Table of density and volume per atom for crystals that contain nickel

The density and volume per atom of 9 crystals that contain nickel were calculated with r2SCAN in the unnamed code and are tabulated below. The mean atomic mass follows directly from the composition and is not a result of the calculations.

```
crystal       structure  mean atomic mass (u)  density (g/cm³)  volume per atom (Å³)
Ti2Al9Ni2Cu2       P3m1                 38.87              4.2                  15.4
Ni8Si7Ge             Cm                 46.17              6.4                  12.1
Ti2NiRuSi2       P2_1/m                 51.94              6.3                  13.7
VCrNi8             P4/m                 57.25              8.9                  10.6
In2Ni6C           Fm-3m                 65.98              9.3                  11.8
AlNiRu2           F-43m                 71.95              9.2                  12.9
NiPtSiGe           P2_1                 88.62             10.3                  14.3
Zr3Ni3Sb4         I-43d                 93.68              8.3                  18.8
Ni2CuAu3Sn2        Amm2                126.16             12.5                  16.8
```

Crystals with a higher density generally have a higher mean atomic mass. Although the density of In2Ni6C is higher than that of Zr3Ni3Sb4 (9.3 g/cm³ against 8.3 g/cm³), its mean atomic mass is lower (65.98 u against 93.68 u). More room per atom, 18.8 Å³ in Zr3Ni3Sb4 against 11.8 Å³ in In2Ni6C, accounts for the lower density of Zr3Ni3Sb4, despite its heavier atoms. The highest density, 12.5 g/cm³, belongs to Ni2CuAu3Sn2, the lowest, 4.2 g/cm³, to Ti2Al9Ni2Cu2.